Calculated band gaps for crystals that contain chlorine

The band gaps below were calculated for 16 crystals that contain chlorine with PBE, using Quantum ESPRESSO 7.5. Mean atomic mass is fixed by the formula and is not a result of the calculations.

| crystal | mean atomic mass (u) | band gap (eV) |
|---|---|---|
| Tl2Ag2AsCl (Pmn2_1) | 122.5 | 0.000 |
| GaAgSbCl (R3m) | 83.7 | 0.375 |
| Sr2Bi2BrClO4 (Amm2) | 77.3 | 3.247 |
| Rb4Br3Cl (Pm-3m) | 77.1 | 4.319 |
| Sr2IBrCl2 (R3m) | 75.5 | 4.237 |
| Cs2Ca2Br3Cl3 (P-6m2) | 69.2 | 4.393 |
| Cs3Sb2Cl9 (P-3m1) | 68.7 | 2.396 |
| Ba3SrCl4O2 (Cm) | 67.3 | 3.607 |
| NaAg4Cl5 (C2/m) | 63.2 | 1.362 |
| K2AgSbCl6 (Fm-3m) | 52.1 | 1.303 |
| KCuCl2 (P4/mmm) | 43.4 | 0.179 |
| FeNiCl4 (Cmmm) | 42.7 | 0.000 |
| RbK3Cl2F2 (Pm) | 39.0 | 4.978 |
| FeCoCl2F2 (Cmmm) | 37.3 | 0.000 |
| VClF2 (P4/mmm) | 31.1 | 0.000 |
| NaLiCl2 (R-3m) | 25.2 | 5.423 |

The band gap averages 4.049 eV among the 4 crystals that contain bromine and 1.635 eV among the rest. No clear trend connects band gap with mean atomic mass in this table.